## A look at crystals of space group P-3m1 through their minimum direct gap, mean nearest-neighbour distance and formation energy

The table below lists the minimum direct gap, mean nearest-neighbour distance and formation energy of 9 crystals of space group P-3m1, all calculated with LDA in CP2K.

\begin{tabular}{lrrr}
\hline
crystal & minimum direct gap (eV) & mean nearest-neighbour distance (Å) & formation energy (eV/atom) \\
\hline
AlGaAg2O4 & 2.340 & 1.976 & -1.84 \\
Na2AlGaO4 & 1.487 & 1.988 & -2.13 \\
Ga2InBiO6 & 1.685 & 2.001 & -1.76 \\
Sc2InN3 & 2.044 & 2.230 & -1.58 \\
Y2O3 & 4.677 & 2.237 & -3.91 \\
Mg2Al2Se5 & 1.102 & 2.450 & -1.00 \\
Sc2Se3 & 1.724 & 2.610 & -1.73 \\
Y2Ge2Te5 & 0.879 & 2.941 & -0.79 \\
KTlBr2 & 2.946 & 3.212 & -1.52 \\
\hline
\end{tabular}

Crystals with a larger mean nearest-neighbour distance tend to have a higher formation energy as well. One exception is Y2O3. Its mean nearest-neighbour distance of 2.237 Å is larger than the 1.976 Å of AlGaAg2O4, but its formation energy, at -3.91 eV/atom, is lower than that of AlGaAg2O4, at -1.84 eV/atom. The highest formation energy belongs to Y2Ge2Te5 (-0.79 eV/atom), while Y2O3 has the lowest (-3.91 eV/atom).